Here we compare 9 crystals that contain magnesium. For each, the table gives the Young's modulus, elastic constant C33 and volume per atom. These were calculated with MACE-MPA-0, using MACE 0.3.16.

| crystal | Young's modulus (GPa) | C33 (GPa) | volume per atom (Å³) |
|---|---|---|---|
| Mg2In2O5 (P6_3/mmc) | 112.7 | 186.42 | 13.413 |
| Mg2PbP2 (P-4m2) | 36.3 | 132.47 | 22.064 |
| MgHgSi2S6 (R3) | 77.9 | 77.55 | 19.299 |
| MgHgSe2 (P3m1) | 40.2 | 71.02 | 29.071 |
| MgSiSeC (R3m) | 36.8 | 113.71 | 18.814 |
| MgCuO2 (R3m) | 85.5 | 177.72 | 11.979 |
| Li4MgP2 (R-3m) | 40.5 | 95.56 | 19.274 |
| MgCdCoO3 (P3m1) | 74.6 | 161.48 | 13.731 |
| Mg2ZrHfO6 (P4/mmm) | 153.0 | 346.53 | 13.778 |

Of all crystals in the table, MgHgSe2 has the largest volume per atom, at 29.071 Å³. The smallest volume per atom belongs to MgCuO2, at 11.979 Å³. Crystals with a higher elastic constant C33 mostly have a smaller volume per atom. This is a tendency, not a strict rule.

Compare Mg2PbP2 with Li4MgP2. The elastic constant C33 of Mg2PbP2 is higher, 132.47 GPa against 95.56 GPa. But the volume per atom of Mg2PbP2 is larger, 22.064 Å³ against 19.274 Å³. The 4 crystals that contain oxygen have a mean volume per atom of 13.225 Å³. The others have a mean of 21.704 Å³.